For 8 crystals of space group P3m1, the maximum zone-centre phonon frequency without LO shift, elastic constant C12, elastic constant C33 and minimum optical phonon frequency were calculated with MACE-MPA-0+D3(BJ) using MACE 0.3.16. The results are given below.

| crystal | max. phonon at Γ, no LO shift (cm⁻¹) | C12 (GPa) | C33 (GPa) | min. optical phonon at Γ (cm⁻¹) |
|---|---|---|---|---|
| Al8Te2Se3S3 | 410.97 | 20.78 | 28.50 | 15 |
| Zr2Hf3Se7S3 | 313.88 | 18.03 | 37.84 | 12 |
| CuSbPI | 218.09 | 32.64 | 39.31 | 15 |
| Hf5SeS9 | 331.78 | 30.41 | 47.90 | 11 |
| LaYS3 | 285.78 | 69.88 | 64.89 | 74 |
| Be3Cd3Se5S | 568.07 | 45.78 | 148.16 | 15 |
| ScAl2InN4 | 762.59 | 119.38 | 279.79 | 48 |
| Al4GaInN6 | 813.06 | 121.42 | 330.83 | 70 |

The highest minimum optical phonon frequency in the table belongs to LaYS3, at 74 cm⁻¹. The lowest minimum optical phonon frequency belongs to Hf5SeS9, at 11 cm⁻¹. Crystals with a higher elastic constant C12 tend to have a higher minimum optical phonon frequency. Hf5SeS9 and Al8Te2Se3S3 run against this tendency: Hf5SeS9 has the higher elastic constant C12 (30.41 GPa against 20.78 GPa), yet its minimum optical phonon frequency is lower (11 cm⁻¹ against 15 cm⁻¹). The mean minimum optical phonon frequency is 13 cm⁻¹ among the 4 crystals that contain selenium and 52 cm⁻¹ among the others.